# Effective hole mass, effective electron mass and band gap of crystals of space group P3m1 that contain sulfur

We look at the effective hole mass, effective electron mass and band gap of 8 crystals of space group P3m1 that contain sulfur. The numbers are calculated, not measured. The method is LDA, and the program is CP2K 2026.2. Structure relaxation was done separately, with PBEsol. The column for mean atomic mass comes from the chemical formula alone.

| crystal | mean atomic mass (u) | hole mass (mₑ) | electron mass (mₑ) | band gap (eV) |
|---|---|---|---|---|
| Mg6SeS5 | 32.1 | 0.65 | 0.2 | 2.382 |
| MgZnPbS3 | 65.5 | 0.37 | 0.3 | 0.468 |
| MgZn5Te3S3 | 69.2 | 0.23 | 0.1 | 0.322 |
| MgHgS2 | 72.3 | 0.24 | 0.1 | 0.578 |
| CdZnS2 | 60.5 | 0.36 | 0.1 | 1.108 |
| Pb6Te2SeS3 | 139.5 | 0.27 | 0.2 | 0.667 |
| Mg6Te2SeS3 | 48.0 | 0.46 | 0.2 | 1.079 |
| Zn2Cd2SeS3 | 66.3 | 0.27 | 0.1 | 0.935 |

- The effective hole mass and the mean atomic mass tend to move in opposite directions. A larger effective hole mass mostly comes with a lower mean atomic mass.
- One exception is Pb6Te2SeS3 against MgZn5Te3S3. Pb6Te2SeS3 has the larger effective hole mass (0.27 mₑ against 0.23 mₑ). Yet its mean atomic mass is higher: 139.5 u against 69.2 u.
- Mg6SeS5 has the largest effective hole mass here, 0.65 mₑ. MgZn5Te3S3 has the smallest, 0.23 mₑ.

Band gaps calculated with LDA are usually smaller than measured ones.